The table lists the bulk modulus, longitudinal speed of sound, volume per atom and transverse speed of sound of 8 crystals of space group Pmma, calculated with MACE-MPA-0 in MACE.

| crystal | bulk modulus (GPa) | longitudinal speed of sound (km/s) | volume per atom (Å³) | transverse speed of sound (km/s) |
|---|---|---|---|---|
| ZrPtGe2 | 124 | 4.3 | 17.731 | 2.171 |
| Fe2NiCuPt4 | 215 | 4.6 | 13.868 | 2.354 |
| CoPt | 229 | 4.7 | 13.472 | 2.400 |
| Fe3Ni2Pt | 185 | 5.2 | 12.350 | 2.717 |
| ZnGeSnO4 | 131 | 5.8 | 13.497 | 2.796 |
| ZrAlFe4 | 155 | 5.9 | 13.573 | 3.092 |
| FeCoNi2 | 191 | 6.1 | 11.211 | 3.287 |
| AlMoN2 | 312 | 8.8 | 9.586 | 4.704 |

The order by longitudinal speed of sound and the order by transverse speed of sound are identical, without exception.